### Computed densities of states at the Fermi level for a set of crystals of two elements

The table lists the densities of states at the Fermi level of 10 crystals of two elements, which I calculated with LDA in GPAW. All structures come from an earlier relaxation with PBEsol. I list the mean atomic mass for reference. It comes from the formula, not from the calculations.

| crystal | structure | DOS at the Fermi level (states/eV per atom) | mean atomic mass (u) |
|---|---|---|---|
| WC2 | P6_222 | 0.31 | 69 |
| SiC | rock salt | 0.17 | 20 |
| MnCo2 | CdI2 type | 1.53 | 58 |
| Co2Ru | CdI2 type | 1.44 | 73 |
| BaPb | Cmcm | 0.40 | 172 |
| TaC | rock salt | 0.32 | 96 |
| BaGe | Cmcm | 0.37 | 105 |
| NaS | zinc blende | 3.55 | 28 |
| BaSi | Cmcm | 0.38 | 83 |
| WPb2 | P6_222 | 0.70 | 199 |

There is no clear pattern connecting the mean atomic mass with the density of states at the Fermi level in these data. Averaged over the 3 crystals that contain carbon, the density of states at the Fermi level is 0.27 states/eV per atom, against 1.20 states/eV per atom for the rest. Of all entries, NaS shows the highest density of states at the Fermi level, at 3.55 states/eV per atom, while the lowest density of states at the Fermi level belongs to SiC, at 0.17 states/eV per atom.